We report the volume per atom and density of 12 crystals that contain silicon. The values were obtained from PBEsol calculations in GPAW. The mean atomic mass in the table is not a result of the calculations. It follows directly from the chemical formula.

```
crystal,structure,volume per atom (Å³),density (g/cm³),mean atomic mass (u)
Si2Ge3Sn,P3m1,23.7,4.59,65
ZrTi3Si4,Pm,15.3,4.72,43
SiGeSn,P3m1,25.6,4.75,73
TaSi4C5,P3m1,11.1,5.28,35
Ti3TaSi8,C222,14.0,5.44,46
HfV2Si6,C222,13.7,6.04,50
MnSi,NiAs type,11.3,6.09,42
SiGe4Pb3,P3m1,28.6,6.82,118
SiPbC2,P3m1,13.9,7.72,65
Ni8Si3Ge,Imm2,10.9,7.98,52
ZrIr3Si3Ge,Pm,15.5,11.08,103
Hf4SiC,Imma,18.7,11.17,126
```

Across the table, the volume per atom spans from 10.9 Å³ for Ni8Si3Ge up to 28.6 Å³ for SiGe4Pb3. A higher mean atomic mass generally goes with a larger volume per atom, although not in every case. A departure from this pattern appears for Ni8Si3Ge and ZrTi3Si4. The mean atomic mass is higher for Ni8Si3Ge (52 u) than for ZrTi3Si4 (43 u), yet the volume per atom is smaller for Ni8Si3Ge (10.9 Å³) than for ZrTi3Si4 (15.3 Å³). Another counterexample is ZrIr3Si3Ge. Although its mean atomic mass (103 u) is higher than that of Si2Ge3Sn (65 u), its volume per atom (15.5 Å³) is smaller than that of Si2Ge3Sn (23.7 Å³). Separating the 5 crystals that contain germanium from the rest gives mean volume per atom values of 20.9 Å³ and 14.0 Å³, respectively.